Calculated with MACE-MPA-0+D3(BJ) in MACE: layer spacing, mean nearest-neighbour distance and energy above the bulk of 18 sheets that contain bromine.

```
crystal           form  layer spacing (Å)  mean nearest-neighbour distance (Å)  energy above the bulk (J/m²)
CdBr2         5 layers              6.206                                 2.80                          0.22
Mg4I5Br3      2 layers              6.761                                 2.79                          0.20
Ag4I2BrCl     2 layers              5.991                                 2.75                          0.30
ZrAsBr        2 layers              6.168                                 2.70                          0.56
InSb2Se4Br    2 layers              5.957                                 2.69                          0.47
ScAgBr4       2 layers              6.253                                 2.68                          0.25
LiBiBr2Cl2    3 layers              4.956                                 2.66                          0.21
BiBrO         3 layers              7.952                                 2.62                          0.33
HfTiAs2Br2    2 layers              6.273                                 2.61                          0.52
Bi4BrCl3O4    2 layers              7.424                                 2.58                          0.35
NaLiNb2Br12   2 layers              9.891                                 2.57                          0.30
CrBr2         4 layers              6.134                                 2.53                          0.32
NiBr2         3 layers              6.128                                 2.53                          0.29
NbSeSBr2      2 layers              6.338                                 2.46                          0.36
ZrBrN         2 layers              8.516                                 2.36                          0.22
ZrHf2TiBr4N4  2 layers              8.561                                 2.28                          0.22
NbBr2O        2 layers              6.570                                 2.26                          0.28
TiBrN         2 layers              8.291                                 2.20                          0.26
```

0.56 J/m² for ZrAsBr is the highest energy above the bulk listed. The lowest is 0.20 J/m², for Mg4I5Br3. Here the layer spacing varies without a clear connection to the energy above the bulk.